# Substitution energy, change in volume per atom and distance to the site's neighbours of phosphorus-doped crystals

Let us work through a set of 7 phosphorus-doped crystals. Their substitution energy, change in volume per atom and distance to the site's neighbours were calculated with the unnamed plane-wave code at the rVV10 level and are listed below.

```
crystal    crystal structure                     defect  substitution energy (eV)  change in volume (%)  mean distance to neighbours (Å)
MoO3                  P2_1/m  P-doped, cell of 32 atoms                      4.73                 7.791                           1.6578
C                       R-3m  P-doped, cell of 64 atoms                      3.40                 3.778                           1.7194
Bi2Te2S                 R-3m  P-doped, cell of 35 atoms                      1.37                -1.651                           2.7529
Sn2TeSeS2                 Cm  P-doped, cell of 24 atoms                      1.20                -0.073                           2.6457
VSe2               CdI2 type  P-doped, cell of 27 atoms                      0.86                -1.045                           2.3633
NbSe2               P6_3/mmc  P-doped, cell of 54 atoms                      0.78                 0.741                           2.4696
As2Te3                   P-1  P-doped, cell of 50 atoms                      0.38                -0.250                           2.6348
```

Here the two properties run against each other: where the distance to the site's neighbours is larger, the change in volume per atom is usually smaller. Compare P-doped Sn2TeSeS2 and P-doped VSe2. P-doped Sn2TeSeS2 has the larger distance to the site's neighbours, 2.6457 Å against 2.3633 Å. But its change in volume per atom, -0.073 %, is larger than the -1.045 % of P-doped VSe2. Splitting the table helps here. The 3 crystals that contain tellurium average 2.6778 Å in distance to the site's neighbours, while the rest average 2.0525 Å.

We treat the defects as neutral and take the energies for atoms exchanged with the pure elements.